Young's modulus and lattice parameter a of crystals with the rock-salt structure

The table lists Young's modulus and lattice parameter a for 12 crystals with the rock-salt structure. All values were calculated with SevenNet-l3i5 in SevenNet.

| crystal | Young's modulus (GPa) | a (Å) |
|---|---|---|
| InP | 70.66 | 5.54 |
| ZnSe | 82.67 | 5.38 |
| GdP | 113.31 | 5.73 |
| InSb | 39.28 | 6.14 |
| ZnS | 84.90 | 5.12 |
| InAs | 57.43 | 5.76 |
| ZrAs | 119.90 | 5.48 |
| AlP | 128.60 | 5.02 |
| InN | 213.82 | 4.71 |
| ZrC | 367.46 | 4.72 |
| VN | 116.25 | 4.13 |
| PbTe | 54.31 | 6.57 |

A tendency is seen: as the Young's modulus rises, the lattice parameter a mostly falls. The trend is not followed by GdP and ZnSe. The Young's modulus of GdP is higher (113.31 GPa, against 82.67 GPa for ZnSe), while the lattice parameter a of GdP, at 5.73 Å, is larger than the 5.38 Å of ZnSe. Going down a group in the series InN 213.82 GPa, InP 70.66 GPa, InAs 57.43 GPa, InSb 39.28 GPa, the Young's modulus goes down at every step. At 367.46 GPa, the Young's modulus of ZrC is the highest in the table. The lowest is that of InSb, at 39.28 GPa.